The volume per atom, density of states near the Fermi level, density and formation energy of crystals of space group Cmmm

The table covers 17 crystals of space group Cmmm. For each one it lists the volume per atom, density of states near the Fermi level, density and formation energy, as calculated in VASP with LDA.

```
crystal    volume per atom (Å³)  DOS within 0.2 eV of the Fermi level (states/eV per atom)  density (g/cm³)  formation energy (eV/atom)
In2AgSn                    22.5                                                      0.469            8.399                      0.0795
Al2AgAu                    16.4                                                      0.283            9.075                     -0.0929
NbW5                       15.7                                                      0.396           17.801                     -0.0531
TaAl2                      15.5                                                      0.443            8.378                     -0.2349
Ta4Si3Ge                   15.4                                                      0.423           11.842                     -0.2390
NbMo5                      15.4                                                      0.530           10.279                     -0.0662
TiTaMo4                    15.4                                                      0.567           11.034                     -0.1843
Ti4Si3Ge                   14.2                                                      0.569            5.106                     -0.6019
Al4CuRu                    13.6                                                      0.316            5.540                     -0.3597
NaSrSn2O6                  12.7                                                      0.623            5.784                     -2.1103
Al4Ni3Ag                   12.4                                                      0.316            6.565                     -0.5411
Zr4CN3                     11.9                                                      0.278            7.329                     -1.9079
Hf4CN3                     11.3                                                      0.247           14.048                     -1.9618
TaRuO4                     10.9                                                      0.635            8.816                     -2.2859
AlRe2B2                    10.4                                                      0.300           13.394                     -0.2341
MoGeO4                     10.0                                                      0.426            6.447                     -2.1439
Ti4CN3                      9.3                                                      0.351            5.495                     -1.8848
```

The volume per atom runs from 9.3 Å³ for Ti4CN3 up to 22.5 Å³ for In2AgSn. On the whole, formation energy and volume per atom move in the same direction here. Crystals with a higher formation energy mostly show a larger volume per atom.

The tendency does not hold everywhere. Take AlRe2B2 and Ti4Si3Ge: AlRe2B2 has the higher formation energy, -0.2341 eV/atom against -0.6019 eV/atom, but its volume per atom of 10.4 Å³ is smaller than the 14.2 Å³ of Ti4Si3Ge. Ti4CN3 and NaSrSn2O6 form another exception. Ti4CN3 has the higher formation energy (-1.8848 eV/atom against -2.1103 eV/atom), yet its volume per atom is smaller, with 9.3 Å³ compared with 12.7 Å³ for NaSrSn2O6.